Distance to the site's neighbours and substitution energy across point defects in crystals that contain arsenic

Here we have 14 point defects in crystals that contain arsenic. For each one, the distance to the site's neighbours and substitution energy were calculated with SevenNet-l3i5+D3(BJ) in SevenNet 0.13.0.

```
crystal	crystal structure	defect	mean distance to neighbours (Å)	substitution energy (eV)
Zn2CuAs2O8	P-1	Ge-doped, cell of 26 atoms	1.7774	0.0
Sb4AsPS4	Cm	Te-doped, cell of 30 atoms	2.9431	0.6
Sb2AsS2	C2/m	In-doped, cell of 30 atoms	2.7045	-0.1
Ga3InAs4	R3m	Si-doped, cell of 48 atoms	2.4158	1.2
GaInAs2	P-4m2	Ti-doped, cell of 32 atoms	2.4979	0.0
GaAs	zinc blende	Te-doped, cell of 54 atoms	2.7001	1.9
GaInAsP	R3m	Si-doped, cell of 32 atoms	2.4246	1.2
Al5As3P2	R3m	Zn-doped, cell of 30 atoms	2.4173	0.7
KMgAs	Pmmn	Ag-doped, −3% biaxial strain in the (100) plane, cell of 24 atoms	2.7834	1.3
Ga4In3As2P5	Cm	Se-doped, cell of 28 atoms	2.6045	-0.5
TaAs	I4_1md	Nb-doped, cell of 36 atoms	2.6137	-0.3
Cu6Hg3As4S12	R3	P-doped, cell of 25 atoms	2.3228	0.8
AlAs	zinc blende	Si-doped, cell of 32 atoms	2.3894	1.1
Ga4As2PN	I-4	Si-doped, cell of 32 atoms	2.3407	0.6
```

Put the substitution energy next to the distance to the site's neighbours. No clear pattern shows up in this set. Te-doped GaAs has the highest substitution energy here, 1.9 eV. Se-doped Ga4In3As2P5 has the lowest, -0.5 eV.

The defects carry no charge. Their energies are given for exchange of atoms with the pure elements.